For 8 crystals that contain carbon, the mean nearest-neighbour distance, effective electron mass, formation energy and band gap were calculated with r2SCAN+rVV10, using the unnamed code, and are summarised in the table. Some of the crystals considered exist only on paper. Calculations of this kind do not settle whether all of them can be made.

| crystal | structure | mean nearest-neighbour distance (Å) | electron mass (mₑ) | formation energy (eV/atom) | band gap (eV) |
|---|---|---|---|---|---|
| Si6PbC7 | R3m | 1.8965 | 0.381 | 0.0308 | 0.4 |
| SiPbTeC | R3m | 2.1313 | 0.277 | 0.5768 | 0.4 |
| TaSbC2 | R3m | 2.0904 | 0.478 | 0.5070 | 1.0 |
| H5C5SN3 | P-1 | 1.1830 | 2.463 | −0.0237 | 2.1 |
| Se2C | Pnma | 1.6934 | 1.236 | 0.6776 | 2.2 |
| H5C5N3O | P-1 | 1.1460 | 2.110 | −0.1917 | 2.5 |
| H8C16O3 | P2_12_12_1 | 1.1964 | 2.325 | −0.0937 | 3.1 |
| Si3CO8 | P3m1 | 1.4939 | 0.594 | −2.3526 | 5.7 |

A larger band gap mostly goes with a lower formation energy. One departure from this is found for Se2C compared with Si6PbC7. The band gap is larger for Se2C (2.2 eV against 0.4 eV), but the formation energy is higher (0.6776 eV/atom against 0.0308 eV/atom). Among the 3 crystals that contain oxygen, the band gap averages 3.8 eV, against 1.2 eV among the others.